Calculated values of the band gaps for 8 crystals with the rock-salt structure that contain chlorine are collected in the table. The calculations used HSE06 in VASP. Structures were not relaxed with the method used here but earlier, with PBEsol. The mean atomic mass follows from the chemical formula alone and did not need any calculation.

```
crystal,band gap (eV),mean atomic mass (u)
RbCl,6.391,60
CsCl,6.313,84
KCl,6.657,37
NaCl,6.559,29
LiCl,8.001,21
CuCl,2.448,49
AgCl,2.400,72
TlCl,2.963,120
```

A higher mean atomic mass mostly goes with a smaller band gap in this table. Against this tendency, CsCl has a higher mean atomic mass than CuCl (84 u against 49 u) and still a larger band gap (6.313 eV against 2.448 eV). The series LiCl 8.001 eV, NaCl 6.559 eV, KCl 6.657 eV, RbCl 6.391 eV, CsCl 6.313 eV replaces one element by the next in its group, yet the band gap rises at some steps and falls at others.